## Point defects in crystals that contain aluminium: change in volume per atom, distance to the site's neighbours and maximum gap near the Fermi level

The change in volume per atom, distance to the site's neighbours and maximum gap near the Fermi level of 15 point defects in crystals that contain aluminium were computed at the PBEsol level with the unnamed plane-wave code. The table below collects the results.

```
crystal     crystal structure                      defect  change in volume (%)  mean distance to neighbours (Å)  max. gap near the Fermi level (eV)
LaAlO3                   R-3c   K-doped, cell of 40 atoms                 -0.16                           2.7523                                 3.9
NbAlO4                   C2/m  Se-doped, cell of 48 atoms                  2.94                           2.2801                                 2.4
AlGaIn2N4                  Cm                      25% Si                 -0.70                           1.7884                                 0.8
ZnAlGaSe4                 I-4  In-doped, cell of 35 atoms                  1.03                           2.5878                                 1.8
YAlO3                    Pnma                     8.33% P                  8.86                           2.2828                                 3.2
Al4Ga3AsP6                R3m  Pb-doped, cell of 42 atoms                  1.99                           2.6638                                 0.6
AlHO2                    Pa-3   N-doped, cell of 32 atoms                  1.18                           1.3219                                 4.1
AlAsN2O                    Cc  Cd-doped, cell of 30 atoms                  3.02                           2.1395                                 2.7
GaAlAs2                   R3m  Ge-doped, cell of 28 atoms                  0.96                           2.5024                                 0.7
AlAgS2                   P3m1                    5.56% Te                  3.04                           2.5945                                 1.4
Zn3Al2Se6                  R3   I-doped, cell of 44 atoms                  1.82                           2.8928                                 1.8
AlIn4As2P3                R3m                      25% Zn                 -5.16                           2.4367                                 0.3
Al5In3N8                   Pm  Ti-doped, cell of 32 atoms                 -1.09                           1.9616                                 1.6
AlGa2N3                P6_3mc  Si-doped, cell of 48 atoms                 -0.03                           1.7881                                 2.3
Sc3AlInN5                  Cm   C-doped, cell of 30 atoms                  0.77                           2.2466                                 0.7
```

At 2.8928 Å, I-doped Zn3Al2Se6 showed the largest distance to the site's neighbours of the table. N-doped AlHO2 showed the smallest distance to the site's neighbours, at 1.3219 Å. Comparing change in volume per atom with distance to the site's neighbours for these crystals gave no clear tendency in either direction.